Table 1 gives calculated values of minimum direct gaps for 13 crystals with the rock-salt structure. The calculations used LDA and were run in GPAW. All calculations start from structures that had been relaxed with r2SCAN. The mean atomic mass is included for reference. It is obtained from the formula rather than computed.

```
crystal	mean atomic mass (u)	minimum direct gap (eV)
PbTe	167.4	0.68
PbSe	143.1	0.31
PbS	119.6	0.26
RbBr	82.7	3.88
BaO	76.7	1.87
MgTe	76.0	1.97
AgCl	71.7	2.73
LiI	66.9	4.04
MgSe	51.6	2.29
KCl	37.3	4.62
MgS	28.2	3.49
LiCl	21.2	6.08
AlN	20.5	5.86
```

The minimum direct gap ranges from 0.26 eV for PbS to 6.08 eV for LiCl. Crystals with a higher mean atomic mass tend to have a smaller minimum direct gap. A counterexample is found in RbBr and MgSe. With 82.7 u against 51.6 u, RbBr has the higher mean atomic mass. With 3.88 eV against 2.29 eV, its minimum direct gap is still larger than that of MgSe. Averaged over the 3 crystals that contain lead, the minimum direct gap is 0.42 eV. For the rest of the table the mean is 3.68 eV.